Here we list 8 elemental crystals together with their mean nearest-neighbour distance, density and Poisson's ratio. The values are results of LDA calculations that we run in GPAW.

```
crystal  structure  mean nearest-neighbour distance (Å)  density (g/cm³)  Poisson's ratio
Si         diamond                               2.3410              2.4           0.2321
Fe             hcp                               2.3621              9.6           0.2449
Fe             bcc                               2.3878              8.8           0.2979
Co             fcc                               2.4262              9.7           0.2923
Mn             fcc                               2.4265              9.0           0.3009
Se          P3_121                               2.4465              5.7           0.2345
Sn         diamond                               2.7961              5.9           0.2778
Pb             fcc                               3.4418             11.9           0.3868
```

The density ranges from 2.4 g/cm³ for Si to 11.9 g/cm³ for Pb. As a rule, where the Poisson's ratio is higher, the density is higher too. One departure is seen for Fe (bcc), whose Poisson's ratio of 0.2979 is higher than the 0.2449 of Fe (hcp), while its density of 8.8 g/cm³ is lower than the 9.6 g/cm³ of Fe (hcp).